## Calculated mean nearest-neighbour distance and surface energy of films with (001) faces

The table lists the mean nearest-neighbour distance and surface energy of 9 films with (001) faces, calculated with PBE in VASP.

| crystal | crystal structure | film | mean nearest-neighbour distance (Å) | surface energy (J/m²) |
|---|---|---|---|---|
| KSbSe2(001) | P2/c | 12.5 Å | 2.762 | 0.11 |
| Cu(001) | fcc | 14.5 Å | 2.550 | 1.42 |
| Ag2Pd(001) | Immm | 17.3 Å | 2.837 | 0.97 |
| LaSb(001) | rock salt | 13.1 Å | 3.231 | 0.49 |
| Sn(001) | Cmce | 12.9 Å | 3.128 | 0.33 |
| Tc(001) | fcc | 15.5 Å | 2.678 | 2.95 |
| WPbO4(001) | I4_1/a | 12.2 Å | 1.931 | 0.23 |
| LaNbO4(001) | I4_1/a | 5.9 Å | 1.950 | 0.59 |
| ScGaO3(001) | C2/m | 5.9 Å | 1.882 | 1.13 |

The mean nearest-neighbour distance ranges from 1.882 Å for ScGaO3(001) to 3.231 Å for LaSb(001). The surface energy does not vary in any consistent way with the mean nearest-neighbour distance among these crystals.